Poisson's ratio, elastic constant C33 and volume per atom of crystals of space group P-3m1

Calculations with SevenNet-0 in SevenNet give the Poisson's ratio, elastic constant C33 and volume per atom of the 14 crystals of space group P-3m1 listed in the table below.

| crystal | Poisson's ratio | C33 (GPa) | volume per atom (Å³) |
|---|---|---|---|
| MnFe3Co2 | 0.221 | 302 | 10.8 |
| HfTi2C3 | 0.265 | 412 | 11.1 |
| MnCr2As3 | 0.287 | 99 | 16.1 |
| Sn3TeSe2 | 0.298 | 53 | 29.4 |
| Ba3SeO2 | 0.316 | 87 | 26.4 |
| ZrHfN2 | 0.320 | 484 | 12.0 |
| Ti2NbN3 | 0.330 | 322 | 10.1 |
| Rb2Al2Bi2O7 | 0.336 | 49 | 19.7 |
| Hf2SeN2 | 0.354 | 234 | 15.1 |
| VMnSb2 | 0.376 | 111 | 20.4 |
| SnSiO4 | 0.380 | 205 | 22.5 |
| Fe8CoNi3 | 0.380 | 478 | 10.4 |
| NiAgSn2 | 0.385 | 100 | 20.5 |
| Bi2O3 | 0.403 | 136 | 15.7 |

The elastic constant C33 spans a range from 49 GPa for Rb2Al2Bi2O7 up to 484 GPa for ZrHfN2. On the whole, the volume per atom is smaller where the elastic constant C33 is higher. This is a tendency, not a strict law. SnSiO4 is an exception: its elastic constant C33 is higher than that of MnCr2As3 (205 GPa against 99 GPa), yet its volume per atom is larger, 22.5 Å³ against 16.1 Å³.